How crystals of space group P-6m2 compare in minimum optical phonon frequency, density and band gap

Calculations with PBE in Quantum ESPRESSO supply the minimum optical phonon frequency, density and band gap of 9 crystals of space group P-6m2, which the following table sets side by side.

```
crystal     min. optical phonon at Γ (cm⁻¹)  density (g/cm³)  band gap (eV)
Sc2BeP2Se                                50             2.96            0.5
Cs3BrCl2                                 29             3.31            4.4
Y2MgSe4                                  32             3.78            1.6
CsBa2AsCl2                               26             3.89            1.1
Mg2ZnO3                                 102             3.89            1.9
Y2MgTe4                                  28             4.14            1.0
Ti2PBr                                  134             5.01            0.0
AlGaIn2Se6                             −120             5.23            0.0
WMoN2                                   110            12.55            0.0
```

No crystal here has a minimum optical phonon frequency above that of Ti2PBr, 134 cm⁻¹, and none falls below that of AlGaIn2Se6, −120 cm⁻¹. The band gap and the minimum optical phonon frequency show no clear relation in this table. Among the crystals, 3 contain selenium. Their mean minimum optical phonon frequency is −13 cm⁻¹, against 72 cm⁻¹ for all the others. PBE typically overestimates volumes a little, so its densities fall slightly below measured values. The phonon table follows a common convention: it writes imaginary frequencies as negative values. Any such value signals that the structure is not stable as it stands.